Table of minimum direct gap and volume per atom for crystals of three elements

Listed below are 11 crystals of three elements with their minimum direct gap and volume per atom, as calculated with MS2 in VASP.

| crystal | structure | minimum direct gap (eV) | volume per atom (Å³) |
|---|---|---|---|
| MgSiO3 | R-3 | 6.830 | 8.8 |
| Mg2TiO4 | spinel | 4.784 | 10.5 |
| ScAl3N4 | P3m1 | 3.176 | 11.4 |
| TiGeO3 | P4mm | 2.940 | 12.2 |
| PbTiO3 | P4mm | 2.027 | 12.3 |
| SrSnO3 | cubic perovskite | 2.615 | 13.5 |
| SnPbO3 | P4mm | 2.758 | 13.6 |
| Bi2SeO2 | I4/mmm | 1.572 | 18.3 |
| Cs2PtC2 | P-3m1 | 1.306 | 29.1 |
| SnPbTe2 | R-3m | 0.242 | 32.2 |
| Cd3Hg2Te5 | I-4m2 | 0.285 | 34.5 |

A larger minimum direct gap mostly went together with a smaller volume per atom. Compared with PbTiO3, SnPbO3 had a larger minimum direct gap, 2.758 eV against 2.027 eV, but a larger volume per atom, 13.6 Å³ against 12.3 Å³, contrary to the tendency. A mean minimum direct gap of 3.361 eV was found for the 7 crystals that contain oxygen, compared with 1.252 eV for the remainder.